Elastic constant C11, volume per atom and density for a set of crystals that contain silicon

This table contains the elastic constant C11, volume per atom and density of 12 crystals that contain silicon. All values were obtained from calculations with GFN1-xTB in tblite 0.8.0.

```json
[
  {"crystal": "Si5Ge3PbC3 (P3m1)", "C11 (GPa)": 167, "volume per atom (Å³)": 17.7, "density (g/cm³)": 4.70},
  {"crystal": "HfSi5N8 (I-4)", "C11 (GPa)": 253, "volume per atom (Å³)": 11.0, "density (g/cm³)": 4.63},
  {"crystal": "SiC3 (P-4m2)", "C11 (GPa)": 602, "volume per atom (Å³)": 8.2, "density (g/cm³)": 3.24},
  {"crystal": "Si3Ge2Sn3 (R3m)", "C11 (GPa)": 94, "volume per atom (Å³)": 26.4, "density (g/cm³)": 4.60},
  {"crystal": "SiGe (zinc blende)", "C11 (GPa)": 114, "volume per atom (Å³)": 23.1, "density (g/cm³)": 3.61},
  {"crystal": "Si2Ge (P-3m1)", "C11 (GPa)": 143, "volume per atom (Å³)": 22.7, "density (g/cm³)": 3.14},
  {"crystal": "CoSi2 (fluorite)", "C11 (GPa)": 215, "volume per atom (Å³)": 13.7, "density (g/cm³)": 4.66},
  {"crystal": "Si14GeSn (P-4m2)", "C11 (GPa)": 143, "volume per atom (Å³)": 22.6, "density (g/cm³)": 2.68},
  {"crystal": "Si4SnC5 (I-4)", "C11 (GPa)": 327, "volume per atom (Å³)": 11.6, "density (g/cm³)": 4.17},
  {"crystal": "Si6SnPb (R3m)", "C11 (GPa)": 94, "volume per atom (Å³)": 24.6, "density (g/cm³)": 4.16},
  {"crystal": "Si5Sn3 (R3m)", "C11 (GPa)": 98, "volume per atom (Å³)": 25.8, "density (g/cm³)": 4.00},
  {"crystal": "SiC5 (P-3m1)", "C11 (GPa)": 732, "volume per atom (Å³)": 7.3, "density (g/cm³)": 3.35}
]
```

Among the 4 crystals that contain carbon, the elastic constant C11 averages 457 GPa, whereas the remaining crystals average 144 GPa. As a general tendency, rather than a rule, the crystals with a higher elastic constant C11 are those with a smaller volume per atom. Si4SnC5 departs from this tendency: its elastic constant C11 is higher than that of HfSi5N8 (327 GPa against 253 GPa), yet its volume per atom is larger (11.6 Å³ against 11.0 Å³).